**Worked example: the mean nearest-neighbour distance and layer spacing of sheets that contain tungsten**

The following table gives calculated values for the mean nearest-neighbour distance and layer spacing of 11 sheets that contain tungsten. The calculations were carried out in UPET 0.3.1 with PET-MAD-S 1.6+D3(BJ).

```
crystal                   form  mean nearest-neighbour distance (Å)  layer spacing (Å)
WS2                   2 layers                                2.408              6.146
WSeS                  5 layers                                2.450              6.384
W2SeS3                3 layers                                2.423              6.239
WMoS4                 2 layers                                2.403              6.129
WSe2       parallel, Se over W                                2.529              6.551
WTeS                  3 layers                                2.519              6.641
WMoTe2Se2             3 layers                                2.610              6.772
WMoSe3S               2 layers                                2.464              6.522
W3SeS5                2 layers                                2.419              6.220
WMoSe4                3 layers                                2.522              6.593
WMoSeS3               3 layers                                2.422              6.224
```

When we compare mean nearest-neighbour distance and layer spacing, we find that the two tend to rise together: a larger mean nearest-neighbour distance mostly goes with a larger layer spacing. The tendency does not hold for every pair. Compare WSe2 and WTeS: WSe2 has the larger mean nearest-neighbour distance (2.529 Å against 2.519 Å), while its layer spacing is smaller (6.551 Å against 6.641 Å).